## Crystals of space group I-4m2 that contain oxygen: band gap, mean nearest-neighbour distance, minimum optical phonon frequency and formation energy

We calculated the band gap, mean nearest-neighbour distance, minimum optical phonon frequency and formation energy of 7 crystals of space group I-4m2 that contain oxygen with PBE in the unnamed code, and the table summarizes the results.

```
crystal,band gap (eV),mean nearest-neighbour distance (Å),min. optical phonon at Γ (cm⁻¹),formation energy (eV/atom)
YAgSO,0.00,2.4899,-246.5,-1.525
HfSi2GeO8,1.31,1.7103,-83.1,-2.426
TiVO4,0.00,1.9266,52.7,-2.658
Ce2SiSnO8,1.36,1.8896,82.2,-2.670
LuNbSiGeO8,2.87,1.7762,111.7,-2.569
TiWO4,0.00,1.9674,113.0,-2.364
HfSi2SnO8,2.62,1.7242,142.3,-2.588
```

Crystals with a larger mean nearest-neighbour distance mostly have a smaller band gap, though this is a tendency and not a strict rule. LuNbSiGeO8 and HfSi2GeO8 go against this trend. LuNbSiGeO8 has the larger mean nearest-neighbour distance of the two (1.7762 Å against 1.7103 Å), yet its band gap (2.87 eV) is larger than that of HfSi2GeO8 (1.31 eV). Although the mean nearest-neighbour distance of HfSi2GeO8 (1.7103 Å) is close to that of HfSi2SnO8 (1.7242 Å), their band gaps differ clearly, at 1.31 eV and 2.62 eV. The 4 crystals that contain silicon have a mean band gap of 2.04 eV, compared with 0.00 eV for the others.

The phonon table uses negative numbers to denote imaginary frequencies. Where one occurs, the conclusion is that the structure is not stable in the form given.